Calculated effective electron mass, band gap and mean nearest-neighbour distance of crystals that contain nitrogen

Here we look at 6 crystals that contain nitrogen. Their effective electron mass, band gap and mean nearest-neighbour distance were calculated in VASP with TPSS, and the table below shows the results.

| crystal | structure | electron mass (mₑ) | band gap (eV) | mean nearest-neighbour distance (Å) |
|---|---|---|---|---|
| AlN | wurtzite | 0.288 | 4.146 | 1.90 |
| AlGa2N3 | P3m1 | 0.188 | 2.166 | 1.93 |
| Sn3N4 | I-43d | 0.106 | 0.317 | 2.08 |
| Sc5InN6 | P-6m2 | 0.589 | 1.170 | 2.16 |
| YInN2 | R3m | 0.118 | 0.611 | 2.21 |
| Ca2NCl | R-3m | 0.591 | 2.395 | 2.58 |

There is a general tendency in the table for the band gap to increase as the effective electron mass increases. Contrary to this tendency, Sc5InN6 has a larger effective electron mass than AlN (0.589 mₑ against 0.288 mₑ), while its band gap is smaller (1.170 eV against 4.146 eV).